Worked example with tellurium vacancies in crystals that contain selenium and their defect formation energy, maximum shift of a host atom, outward shift of the neighbours and gap between filled and empty levels

Each row of the table below is one of 10 tellurium vacancies in crystals that contain selenium. The columns give the defect formation energy, maximum shift of a host atom, outward shift of the neighbours and gap between filled and empty levels, which we calculated with r2SCAN in the unnamed code.

```
crystal,crystal structure,defect,defect formation energy (eV),max. shift of a host atom (Å),mean outward shift of neighbours (Å),gap between filled and empty levels (eV)
In2CuAgTe2Se2,C2,"Te vacancy, cell of 31 atoms",2.062,1.2,-0.381,0.18
MoTeSe,–,"Te vacancy (site 2 of 2), sheet, cell of 35 atoms",1.663,0.2,0.128,0.10
Mo5Te2Se8,–,"Te vacancy (site 2 of 2), sheet, cell of 29 atoms",2.311,0.2,-0.015,0.81
Cd4HgTe4Se,Imm2,"Te vacancy (next to 4 Cd), cell of 29 atoms",2.849,0.8,-0.359,1.11
Zn2Hg3Te4Se,R3m,"Te vacancy (site 4 of 4), cell of 29 atoms",1.583,0.9,-0.221,0.38
Mg2Zn4Te5Se,P3m1,"Te vacancy (site 4 of 5), cell of 35 atoms",3.497,1.1,-0.087,1.42
Cd2TeSe,P-4m2,"Te vacancy, cell of 31 atoms",2.631,0.9,-0.140,1.27
Pb8Te4Se3S,C2/m,"Te vacancy (site 1 of 2), cell of 31 atoms",2.438,0.2,-0.120,0.29
Ge2SnTe2Se,Cm,"Te vacancy (site 2 of 2), cell of 23 atoms",1.958,2.2,-0.468,0.35
Cd3TeSe2,Cmc2_1,"Te vacancy, cell of 35 atoms",2.957,1.1,-0.372,1.54
```

As a rule, a larger gap between filled and empty levels went along with a higher defect formation energy in this table. The rule was a tendency, and it had exceptions. The trend breaks for the Te vacancy in Zn2Hg3Te4Se and the Te vacancy in In2CuAgTe2Se2. Although the gap between filled and empty levels of the Te vacancy in Zn2Hg3Te4Se is larger (0.38 eV, compared with 0.18 eV for the Te vacancy in In2CuAgTe2Se2), the defect formation energy of the Te vacancy in Zn2Hg3Te4Se is lower (1.583 eV, compared with 2.062 eV).

Averaged over the 3 crystals that contain cadmium, the gap between filled and empty levels was 1.31 eV. Averaged over the others, it was 0.50 eV. Looking down the gap between filled and empty levels column, we found the largest value for the Te vacancy in Cd3TeSe2 (1.54 eV) and the smallest for the Te vacancy in MoTeSe (0.10 eV). The defect energies were for neutral defects, with atoms exchanged with the pure elements.